### Computed band gap, surface energy and density of states near the Fermi level for a set of films with (11-20) faces

The table below lists the band gap, surface energy and density of states near the Fermi level of 10 films with (11-20) faces, all calculated with PBEsol in Quantum ESPRESSO.

| crystal | crystal structure | film | band gap (eV) | surface energy (J/m²) | DOS within 0.2 eV of the Fermi level (states/eV per atom) |
|---|---|---|---|---|---|
| ScTaC2(11-20) | R-3m | 9.5 Å | 0.00 | 3.39 | 0.29 |
| Si4GeC(11-20) | P3m1 | 5.5 Å | 0.00 | 1.06 | 0.30 |
| Sb(11-20) | R-3m | 13.0 Å | 0.00 | 0.51 | 0.31 |
| Cd2NF(11-20) | R-3m | 5.2 Å | 0.00 | 1.06 | 0.48 |
| TaNb2N3(11-20) | P-6m2 | 8.8 Å | 0.00 | 3.30 | 0.54 |
| ZrNb3C4(11-20) | R-3m | 4.8 Å | 0.00 | 3.53 | 0.60 |
| NbWMo(11-20) | P3m1 | 9.0 Å | 0.00 | 3.06 | 0.72 |
| Y2C(11-20) | R-3m | 10.7 Å | 0.00 | 1.38 | 0.83 |
| CoAg(11-20) | R-3m | 8.0 Å | 0.00 | 1.37 | 1.18 |
| RhRu(11-20) | R-3m | 6.7 Å | 0.00 | 3.12 | 1.51 |

The surface energy is highest for ZrNb3C4(11-20) (3.53 J/m²) and lowest for Sb(11-20) (0.51 J/m²). The density of states near the Fermi level does not follow the surface energy in any recognisable way across this set. A useful split is between the 3 crystals that contain niobium and the others. The mean surface energy is 3.30 J/m² for the former and 1.70 J/m² for the latter.